# Table of outward shift of the neighbours and defect formation energy for point defects in crystals that contain selenium

Listed below are 16 point defects in crystals that contain selenium with their outward shift of the neighbours and defect formation energy, calculated in UPET at the PET-OMat-S level.

| crystal | crystal structure | defect | mean outward shift of neighbours (Å) | defect formation energy (eV) |
|---|---|---|---|---|
| Pb4TeSe2S | C2/m | Te-on-S antisite, cell of 32 atoms | 0.150 | 0.3 |
| HfSeS | – | Hf vacancy, sheet, cell of 35 atoms | 0.145 | 7.3 |
| Ba2CuSeO2 | P4/mmm | Ba vacancy, cell of 23 atoms | 0.140 | 5.8 |
| Pb2TeSe | C2/m | Se vacancy (site 1 of 2), cell of 35 atoms | 0.098 | 2.1 |
| Zn4TeSe2S | I-42m | Se-on-S antisite, cell of 32 atoms | 0.089 | 0.2 |
| Tl3AsSe3 | R3m | Se-on-As antisite, cell of 28 atoms | 0.081 | 1.0 |
| SnPb4TeSe4 | Cm | Pb-on-Se antisite (site 2 of 4), cell of 30 atoms | 0.066 | 2.7 |
| InSbSe3 | – | Sb-on-In antisite, sheet, cell of 20 atoms | 0.063 | 0.5 |
| WSeS | – | W-on-S antisite, sheet, cell of 36 atoms | 0.017 | 6.1 |
| Pb4Se3S | Pmmm | S vacancy, cell of 31 atoms | 0.002 | 2.2 |
| Cd7Se2S5 | R3m | Cd vacancy (site 4 of 7), cell of 41 atoms | -0.021 | 3.6 |
| Pb4TeSeS2 | R3m | S vacancy (site 2 of 2), −2% biaxial strain in the (0001) plane, cell of 31 atoms | -0.041 | 2.0 |
| MgZnSe2 | Cm | Se vacancy (next to 4 Zn), +0.8% biaxial strain in the (10-10) plane, cell of 31 atoms | -0.092 | 3.3 |
| Mg3Zn3SeS5 | P3m1 | S vacancy (site 3 of 5), cell of 35 atoms | -0.204 | 4.2 |
| Cd2SeS | P3m1 | Se vacancy, cell of 35 atoms | -0.269 | 2.5 |
| Ge4Te3Se | Pm | Te vacancy (site 2 of 2), cell of 31 atoms | -0.279 | 2.0 |

The outward shift of the neighbours is largest for the Te-on-S antisite in Pb4TeSe2S, at 0.150 Å, and smallest for the Te vacancy in Ge4Te3Se, at -0.279 Å. The table shows no clear relation between the defect formation energy and the outward shift of the neighbours.